Calculated density of states near the Fermi level and work function are given below for 14 films with (10-10) faces. All values were obtained with PBEsol using VASP. All structures used here had previously been relaxed with PBE.

```
crystal          crystal structure    film  DOS within 0.2 eV of the Fermi level (states/eV per atom)  work function (eV)
SiC(10-10)               NiAs type  12.4 Å                                                      0.357               5.990
TiAl(10-10)                  P-3m1  10.2 Å                                                      1.019               4.089
TaW2(10-10)                  P-3m1   3.9 Å                                                      1.224               4.423
Al2Cu(10-10)             CdI2 type  12.5 Å                                                      0.357               4.147
GaSe(10-10)              NiAs type  13.1 Å                                                      0.353               4.878
CoRh(10-10)                   R-3m   6.1 Å                                                      1.622               4.719
Al3Pt2(10-10)                P-3m1   3.7 Å                                                      0.548               4.619
TiWN2(10-10)                 P-3m1   9.9 Å                                                      0.373               3.912
HfN(10-10)               NiAs type  13.6 Å                                                      0.338               3.789
AlCo2Si2(10-10)              P-3m1  10.2 Å                                                      0.510               4.794
Al6CuPt2(10-10)              P-3m1   3.6 Å                                                      0.622               4.279
Ti(10-10)                      hcp  10.2 Å                                                      1.706               3.928
TaNb2N3(10-10)               P-62m  13.4 Å                                                      0.376               4.058
NbN(10-10)               NiAs type   7.7 Å                                                      0.477               3.663
```

The density of states near the Fermi level and the work function do not appear to be related in any consistent way here. Splitting the table, the 4 crystals that contain nitrogen give a mean work function of 3.856 eV, while the others give 4.587 eV.